## Point defects in crystals that contain molybdenum: maximum atomic spin moment, change in volume per atom and substitution energy

I calculated the maximum atomic spin moment, change in volume per atom and substitution energy of 12 point defects in crystals that contain molybdenum with PBE+D3(BJ), using VASP 6.6.1, and collected the results in the following table.

| crystal | crystal structure | defect | max. spin moment of an atom (μB) | change in volume (%) | substitution energy (eV) |
|---|---|---|---|---|---|
| VW2MoS8 | Pmm2 | Nb-doped, cell of 24 atoms | 0.034 | 0.9 | -0.5 |
| NbMoS4 | P-6m2 | Ti-doped, cell of 24 atoms | 0.152 | -0.2 | -0.1 |
| VMoS4 | P-6m2 | Sc-doped, cell of 24 atoms | 0.000 | 2.8 | -0.1 |
| Mo2SeS3 | P3m1 | F-doped, cell of 24 atoms | 0.275 | -0.9 | 0.0 |
| VMoSe2S2 | P3m1 | Br-doped, cell of 24 atoms | 0.575 | -0.9 | 0.5 |
| TiMoTe2S2 | P-6m2 | As-doped, cell of 24 atoms | 0.181 | -1.7 | 0.6 |
| Mo2Se3S | P3m1 | Fe-doped, cell of 24 atoms | 1.859 | -0.4 | 2.3 |
| NbW2MoS8 | P-6m2 | Fe-doped, cell of 36 atoms | 1.220 | -0.9 | 2.7 |
| WMo3S8 | Imm2 | Fe-doped, cell of 24 atoms | 1.756 | -0.6 | 2.8 |
| WMoS4 | P-6m2 | Fe-doped, cell of 24 atoms | 1.763 | -0.5 | 2.8 |
| WMo2S6 | Cm | Fe-doped, cell of 27 atoms | 1.077 | -0.7 | 3.1 |
| VMoSe4 | P-6m2 | Bi-doped, cell of 24 atoms | 0.849 | 4.8 | 4.9 |

The largest maximum atomic spin moment in the table was found for Fe-doped Mo2Se3S, at 1.859 μB, while the smallest maximum atomic spin moment was that of Sc-doped VMoS4, at 0.000 μB. When the crystals were compared, those with a larger maximum atomic spin moment mostly also had a higher substitution energy. Fe-doped Mo2Se3S and Bi-doped VMoSe4 went against this. With 1.859 μB, Fe-doped Mo2Se3S had a larger maximum atomic spin moment than Bi-doped VMoSe4, which had 0.849 μB. Even so, the substitution energy of Fe-doped Mo2Se3S, 2.3 eV, was lower than that of Bi-doped VMoSe4, 4.9 eV. All defects were treated as neutral. Their energies referred to atoms exchanged with the pure elements.